This log entry collects the volume per atom, maximum atomic spin moment and density of 8 crystals of two elements, calculated at the WC level in GPAW 26.7.0. The column for mean atomic mass is fixed by each formula and was not calculated.

```
crystal,volume per atom (Å³),max. spin moment of an atom (μB),mean atomic mass (u),density (g/cm³)
TiAl5 (R32),16.057,0.00,30.46,3.150
TiCo (CsCl type),12.790,0.69,53.40,6.933
CoW (CsCl type),13.144,1.08,121.39,15.335
CoAg (CsCl type),13.755,1.65,83.40,10.068
CrSi2 (fluorite),14.716,1.97,36.06,4.068
GaFe3 (P6_3/mmc),11.759,2.12,59.31,8.376
FeRu (CsCl type),12.530,2.36,78.46,10.398
MnS (Cmc2_1),19.418,3.78,43.50,3.720
```

Across these crystals, density and maximum atomic spin moment do not follow each other in any evident way. Looking down the maximum atomic spin moment column, the values run from 0.00 μB for TiAl5 to 3.78 μB for MnS.